Band gaps: calculated values for crystals of three elements

For 7 crystals of three elements, the band gaps were calculated with LDA in Quantum ESPRESSO. The results are listed in the table below. All calculations used structures previously relaxed with HSE06+D3. Unlike the calculated properties, the mean atomic mass requires nothing beyond the formula.

```
crystal   structure  mean atomic mass (u)  band gap (eV)
NbAlF8         Amm2                    27          4.417
PbH3F          Pnma                    46          4.081
Mo2SeS3          Pm                    61          0.869
AlIn2Se3         P1                    82          0.780
ScSiTe3       P-31m                    91          0.490
As2Te2Se       R-3m                    97          0.328
Zr2Se3S       P-3m1                    75          0.309
```

There is a general tendency for the mean atomic mass to be lower where the band gap is larger. Compare ScSiTe3 (band gap 0.490 eV, mean atomic mass 91 u) with Zr2Se3S (band gap 0.309 eV, mean atomic mass 75 u). The band gap is larger for ScSiTe3, but the mean atomic mass is higher, contrary to the tendency. No crystal in the table exceeds the band gap of NbAlF8, which is 4.417 eV, and none falls below that of Zr2Se3S, which is 0.309 eV.

LDA usually underestimates band gaps compared with measurement.